Calculations with r2SCAN in GPAW 26.7.0 provided the density of states near the Fermi level and substitution energy of 19 antimony-doped crystals, which are listed in the table below.

```
crystal      crystal structure                      defect  DOS within 0.4 eV of the Fermi level (states/eV per atom)  substitution energy (eV)
Zr3Sn                    Pm-3n  Sb-doped, cell of 32 atoms                                                       1.23                      −0.3
V3Si                     Pm-3n  Sb-doped, cell of 32 atoms                                                       1.12                       1.0
Nb3Pb                    Pm-3n  Sb-doped, cell of 32 atoms                                                       1.05                      −1.5
Ti3Ta2Si3                 Ama2  Sb-doped, cell of 32 atoms                                                       0.70                       1.5
Cr3Si                    Pm-3n  Sb-doped, cell of 32 atoms                                                       0.69                       2.6
MoSiAs                  P4/nmm  Sb-doped, cell of 24 atoms                                                       0.51                       2.3
AuSnBi                    P3m1  Sb-doped, cell of 27 atoms                                                       0.50                       0.0
Ni2MoSi3                   R3m  Sb-doped, cell of 24 atoms                                                       0.49                       1.4
TiNb2MoN4                P-6m2  Sb-doped, cell of 32 atoms                                                       0.47                       5.4
NiPt4Mo2Si5                 Pm  Sb-doped, cell of 24 atoms                                                       0.42                       0.7
SrAlSi                   P-6m2  Sb-doped, cell of 24 atoms                                                       0.39                       0.0
Si                    I4_1/amd  Sb-doped, cell of 48 atoms                                                       0.35                       0.7
YAl2Ge2                  P-3m1  Sb-doped, cell of 30 atoms                                                       0.31                       0.7
HfSi2                     Cmcm  Sb-doped, cell of 30 atoms                                                       0.29                       1.1
CrO2                  P4_2/mnm  Sb-doped, cell of 24 atoms                                                       0.26                       1.2
Pt4SiGe                   Cmmm  Sb-doped, cell of 24 atoms                                                       0.25                       0.9
Si3Ge2Sn2C3               P3m1  Sb-doped, cell of 30 atoms                                                       0.14                       1.6
Si4GeC                    P3m1  Sb-doped, cell of 24 atoms                                                       0.11                       0.7
Si4Ge3SnC2                  Cm  Sb-doped, cell of 30 atoms                                                       0.08                       0.9
```

Knowing the substitution energy of a crystal in this table gives no clear indication of its density of states near the Fermi level. The density of states near the Fermi level ranges from 0.08 states/eV per atom for Sb-doped Si4Ge3SnC2 to 1.23 states/eV per atom for Sb-doped Zr3Sn. Averaged over the 3 crystals that contain carbon, the density of states near the Fermi level is 0.11 states/eV per atom. For the remaining crystals the mean is 0.56 states/eV per atom. All defects are treated as neutral, with energies given for atoms exchanged with the pure elements.